Here you will find 10 crystals of space group Pm that contain arsenic with their transverse speed of sound, Poisson's ratio and Young's modulus, each value calculated using MACE-MPA-0 as implemented in MACE 0.3.16.

| crystal | transverse speed of sound (km/s) | Poisson's ratio | Young's modulus (GPa) |
|---|---|---|---|
| In4SbAs2P | 1.94 | 0.33 | 52 |
| Ga7SbAs8 | 2.01 | 0.32 | 55 |
| GaIn5SbAs4P | 2.02 | 0.32 | 56 |
| In6As5P | 2.05 | 0.33 | 58 |
| In6As4PN | 2.08 | 0.33 | 62 |
| Mg4ZnCdAs4 | 2.12 | 0.31 | 51 |
| Ga2In2SbAs2P | 2.19 | 0.30 | 64 |
| Al2In2SbAs2P | 2.40 | 0.31 | 69 |
| Ga6As4PN | 2.59 | 0.29 | 88 |
| Al6As4PN | 3.15 | 0.32 | 90 |

Looking down the table, you will see that a higher transverse speed of sound mostly comes with a higher Young's modulus, although not in every case. Compare GaIn5SbAs4P with Mg4ZnCdAs4. The Young's modulus is 56 GPa for GaIn5SbAs4P and 51 GPa for Mg4ZnCdAs4, so GaIn5SbAs4P has the higher Young's modulus. Even so, its transverse speed of sound is lower: 2.02 km/s against 2.12 km/s.